Table of maximum shift of a host atom and maximum gap near the Fermi level for point defects in crystals that contain oxygen

For 11 point defects in crystals that contain oxygen, the table gives the maximum shift of a host atom and maximum gap near the Fermi level. The values come from calculations with PBE, carried out in the unnamed plane-wave code.

<table>
<tr><th>crystal</th><th>crystal structure</th><th>defect</th><th>max. shift of a host atom (Å)</th><th>max. gap near the Fermi level (eV)</th></tr>
<tr><td>Cd2SnO4</td><td>Pbam</td><td>Cd vacancy, cell of 27 atoms</td><td>0.8</td><td>0.46</td></tr>
<tr><td>Na6CuAuO4</td><td>Cmmm</td><td>Na vacancy (site 3 of 4), cell of 47 atoms</td><td>0.4</td><td>1.60</td></tr>
<tr><td>Al3GaO6</td><td>Cm</td><td>Li interstitial, cell of 31 atoms</td><td>0.2</td><td>3.60</td></tr>
<tr><td>ZnAlInO4</td><td>R3m</td><td>In-on-Al antisite, cell of 49 atoms</td><td>0.2</td><td>1.63</td></tr>
<tr><td>TiO2</td><td>P3_121</td><td>Ti vacancy, cell of 26 atoms</td><td>1.2</td><td>2.05</td></tr>
<tr><td>ScGaO3</td><td>Cm</td><td>Ga-on-Sc antisite (6-fold site), cell of 30 atoms</td><td>0.1</td><td>2.58</td></tr>
<tr><td>BiVO4</td><td>Pbcn</td><td>Bi-on-V antisite, cell of 48 atoms</td><td>0.3</td><td>1.90</td></tr>
<tr><td>Mg2ZnCdO4</td><td>Cm</td><td>Cd-on-Zn antisite (site 2 of 2), cell of 32 atoms</td><td>0.1</td><td>1.17</td></tr>
<tr><td>ZrTiPb2O6</td><td>I4mm</td><td>O vacancy (next to 1 Ti), cell of 29 atoms</td><td>0.2</td><td>1.17</td></tr>
<tr><td>Sc2P3H3O9</td><td>P6_3/m</td><td>H vacancy, cell of 33 atoms</td><td>0.0</td><td>1.74</td></tr>
<tr><td>Ba2AlSbO6</td><td>P4/mmm</td><td>O vacancy (next to 1 Al and 1 Sb), cell of 29 atoms</td><td>0.3</td><td>1.25</td></tr>
</table>

Within this set, knowing the maximum shift of a host atom of a crystal says little about its maximum gap near the Fermi level. The maximum shift of a host atom is largest for the Ti vacancy in TiO2 (1.2 Å). It is smallest for the H vacancy in Sc2P3H3O9 (0.0 Å).